Listed are 10 films that contain niobium with their mean nearest-neighbour distance and surface energy, all calculated with PET-MAD-S 1.6 as implemented in UPET 0.3.1.

```
crystal	crystal structure	film	mean nearest-neighbour distance (Å)	surface energy (J/m²)
NbW(010)	Cmmm	4.6 Å	2.6863	2.8
TaNbGa6(010)	C2/m	5.7 Å	2.6451	1.7
Nb3Mo4(110)	C2/m	9.2 Å	2.6321	3.0
ZrNbC2(11-20)	R-3m	4.9 Å	2.2017	3.5
Ta2NbC3(001)	Immm	14.1 Å	2.1861	3.6
NbN(11-20)	WC type	10.3 Å	2.1700	3.3
TiNbCN(010)	C2/m	4.6 Å	2.1056	3.4
TaNbC2(10-10)	R-3m	4.6 Å	2.0518	3.8
NbWO4(100)	Cmmm	7.0 Å	1.9422	1.8
NbVN2(11-20)	P3m1	7.8 Å	1.8933	1.7
```

In this set, mean nearest-neighbour distances and surface energies vary without any clear connection.